### Formation energy, transverse speed of sound and volume per atom of crystals that contain calcium

We now look at 15 crystals that contain calcium. Their formation energy, transverse speed of sound and volume per atom, as given below, come from PBEsol calculations carried out in VASP.

```
crystal      structure  formation energy (eV/atom)  transverse speed of sound (km/s)  volume per atom (Å³)
K2CaH4          I4/mmm                       −0.34                               3.1                19.063
CaMgSi          P4/nmm                       −0.43                               4.1                22.832
CaIn2Te4           I-4                       −0.57                               1.1                34.711
CaPd2P2         I4/mmm                       −0.92                               2.9                16.298
CaMgAlAgS4         I-4                       −1.20                               2.0                23.274
Ba2Ca2BiSbS       I4mm                       −1.38                               2.2                34.661
CaSiN2           I-42d                       −1.39                               4.8                11.919
Sr2CaTe3         P-3m1                       −1.70                               2.2                34.494
CaSe         rock salt                       −2.04                               3.0                25.358
Ca3AsCl3         Pm-3m                       −2.04                               3.2                26.334
CaMg2CdO4           Cm                       −2.27                               2.7                14.281
CaMgSn2O6           R3                       −2.28                               3.5                12.279
CaSnO3             R-3                       −2.38                               3.4                13.376
Ca3MgO4         P4/mmm                       −2.93                               5.0                12.716
CaLaAlO4          I4mm                       −3.32                               4.1                11.936
```

Crystals with a larger volume per atom mostly have a lower transverse speed of sound, although this is a tendency rather than a strict rule. An exception appears with Ca3AsCl3 and CaMg2CdO4. The transverse speed of sound of Ca3AsCl3 is higher (3.2 km/s, against 2.7 km/s for CaMg2CdO4), even though Ca3AsCl3 has the larger volume per atom (26.334 Å³, against 14.281 Å³).